For 12 point defects in crystals that contain tin, the table gives the distance to the site's neighbours and change in volume per atom as calculated with r2SCAN+D3(BJ). The calculations were run in the unnamed plane-wave code.

```
crystal	crystal structure	defect	mean distance to neighbours (Å)	change in volume (%)
SiGe6Sn5	P31m	C-doped, cell of 36 atoms	2.2264	-3.22
ZrPdSn	half-Heusler	P-doped, cell of 24 atoms	2.6364	-1.78
CdSnP2	I-42d	Ga-doped, cell of 40 atoms	2.3656	-1.33
HfSn2SeS5	P3m1	P-doped, cell of 36 atoms	2.6146	-0.46
TiSn2Se6	P-3m1	As-doped, cell of 36 atoms	2.7060	-0.15
SnSe2	CdI2 type	16.7% Hf	2.6984	0.16
TiSnSe3S	Pm	12.5% Sc	2.6665	0.31
SnC	P6_3mc	B-doped, cell of 36 atoms	2.2052	0.80
Sn2SeS3	R-3m	Bi-doped, cell of 24 atoms	3.0039	1.29
MgSnAsP	I2_12_12_1	Ca-doped, cell of 40 atoms	2.7793	1.49
CdSnO3	Pnma	4.17% Se	2.4482	3.80
SnO2	Pbcn	12.5% F	2.2420	6.10
```

In this table, the distance to the site's neighbours and the change in volume per atom show no clear relation to each other. A similar distance to the site's neighbours does not mean a similar change in volume per atom here. The distance to the site's neighbours is 2.2264 Å for C-doped SiGe6Sn5 and 2.2420 Å for SnO2 with 12.5% F, while the change in volume per atom is −3.22 % and 6.10 %.